For each of 10 films with (0001) faces, the table shows the mean nearest-neighbour distance, density of states near the Fermi level and surface energy. These figures were computed with PBEsol, using GPAW.

```
crystal	crystal structure	film	mean nearest-neighbour distance (Å)	DOS within 0.2 eV of the Fermi level (states/eV per atom)	surface energy (J/m²)
Pd(0001)	P6_3/mmc	6.8 Å	2.736	2.4	1.6
Ti(0001)	hcp	9.2 Å	2.712	1.7	2.2
CoNi2(0001)	P-3m1	18.0 Å	2.437	1.2	2.2
Rh3W(0001)	P6_3/mmc	10.8 Å	2.602	1.0	2.8
Ir3W(0001)	P6_3/mmc	8.8 Å	2.630	0.7	3.0
Al(0001)	P6_3/mmc	16.4 Å	2.837	0.5	1.0
In3Ni2(0001)	P-3m1	10.5 Å	2.617	0.5	1.2
Cu(0001)	hcp	16.6 Å	2.521	0.3	1.6
Au(0001)	hcp	7.3 Å	2.877	0.3	0.9
Zn(0001)	hcp	11.6 Å	2.635	0.2	0.5
```

- At one end of the surface energy column stands Ir3W(0001) with 3.0 J/m². At the other end stands Zn(0001) with 0.5 J/m².
- As a rule here, the density of states near the Fermi level is higher in crystals whose surface energy is higher.
- Not every crystal fits. Ir3W(0001) has the higher surface energy (3.0 J/m², against 1.6 J/m² for Pd(0001)) but the lower density of states near the Fermi level (0.7 states/eV per atom, against 2.4 states/eV per atom).